## Computed effective electron mass and formation energy across crystals of two elements

The table below lists the effective electron mass and formation energy of 9 crystals of two elements, all calculated with rSCAN in VASP.

| crystal | structure | electron mass (mₑ) | formation energy (eV/atom) |
|---|---|---|---|
| Sn3N4 | P6_3/m | 0.11 | 0.167 |
| Ge3N4 | P6_3/m | 0.26 | -0.218 |
| CdTe2 | Pa-3 | 0.29 | -0.299 |
| SiC | zinc blende | 0.29 | -0.356 |
| ZnSe | zinc blende | 0.12 | -0.844 |
| Si3N4 | P6_3/m | 0.50 | -1.343 |
| BN | wurtzite | 0.41 | -1.362 |
| BaSe | rock salt | 0.42 | -2.362 |
| Al2O3 | R-3c | 0.40 | -3.402 |

As a rule, the effective electron mass falls as the formation energy rises in this table. Not every pair fits. With a formation energy of -1.343 eV/atom, Si3N4 is ahead of Al2O3 at -3.402 eV/atom, but its effective electron mass of 0.50 mₑ is larger than the 0.40 mₑ of Al2O3.

The effective electron mass declines steadily along Si3N4 0.50 mₑ, Ge3N4 0.26 mₑ, Sn3N4 0.11 mₑ, where one element is swapped for the next one down its group. Looking at effective electron mass alone, Si3N4 leads with 0.50 mₑ, and Sn3N4 trails with 0.11 mₑ.